### Calculated maximum atomic spin moment and distance to the site's neighbours for sulfur-doped crystals

Below are the calculated maximum atomic spin moment and distance to the site's neighbours of 8 sulfur-doped crystals. The calculations used PBE as implemented in the unnamed code.

| crystal | crystal structure | defect | max. spin moment of an atom (μB) | mean distance to neighbours (Å) |
|---|---|---|---|---|
| Si3N4 | P31c | S-doped, cell of 28 atoms | 0.09 | 2.22 |
| AgHF2 | R-3m | S-doped, cell of 32 atoms | 0.14 | 1.75 |
| ScCl3 | – | S-doped, sheet, cell of 32 atoms | 0.60 | 2.56 |
| Cs2PtCl6 | Fm-3m | S-doped, cell of 36 atoms | 0.46 | 2.28 |
| Mn2P | P-62m | S-doped, cell of 27 atoms | 2.67 | 2.44 |
| Mn3O4 | I4_1/amd | S-doped, cell of 28 atoms | 3.93 | 2.30 |
| KCl | rock salt | S-doped, cell of 32 atoms | 0.77 | 3.24 |
| Sr2MgReO6 | Fm-3m | S-doped, cell of 40 atoms | 0.50 | 2.28 |

The largest maximum atomic spin moment in the table belongs to S-doped Mn3O4 (3.93 μB), the smallest to S-doped Si3N4 (0.09 μB). Crystals with a larger maximum atomic spin moment tend to have a larger distance to the site's neighbours as well, though not in every case. A departure from this pattern is seen for S-doped Mn3O4 and S-doped ScCl3. Their maximum atomic spin moments are 3.93 μB and 0.60 μB, so S-doped Mn3O4 has the larger maximum atomic spin moment, but the distances to the site's neighbours are 2.30 Å and 2.56 Å, so the distance to the site's neighbours of S-doped Mn3O4 is smaller.